Computed change in volume per atom and substitution energy of niobium-doped crystals

The table gives change in volume per atom and substitution energy of 8 niobium-doped crystals. These are calculated values, obtained with PET-OMat-S in UPET.

| crystal | crystal structure | defect | change in volume (%) | substitution energy (eV) |
|---|---|---|---|---|
| TiO2 | I4/m | Nb-doped, cell of 36 atoms | 1.387 | 1.6 |
| ZrHfTi2O8 | Imm2 | Nb-doped, cell of 36 atoms | 1.205 | 1.2 |
| Hf4C3N | Pm-3m | Nb-doped, cell of 32 atoms | -0.638 | 1.0 |
| Ti5Al2C3 | R-3m | Nb-doped, cell of 40 atoms | 0.525 | 0.4 |
| Ti2Sn | P6_3/mmc | Nb-doped, cell of 36 atoms | 0.040 | 0.1 |
| Ta2VB6 | R-3m | Nb-doped, cell of 36 atoms | 1.228 | 0.0 |
| Ta | bcc | Nb-doped, cell of 32 atoms | 0.016 | 0.0 |
| ReMoTe2S2 | Imm2 | Nb-doped, cell of 24 atoms | 1.297 | -0.2 |

There is no clear trend between the change in volume per atom and the substitution energy here. Nb-doped ZrHfTi2O8 (1.205 %) and Nb-doped Ta2VB6 (1.228 %) are close in change in volume per atom. Their substitution energy values, 1.2 eV and 0.0 eV, are well apart.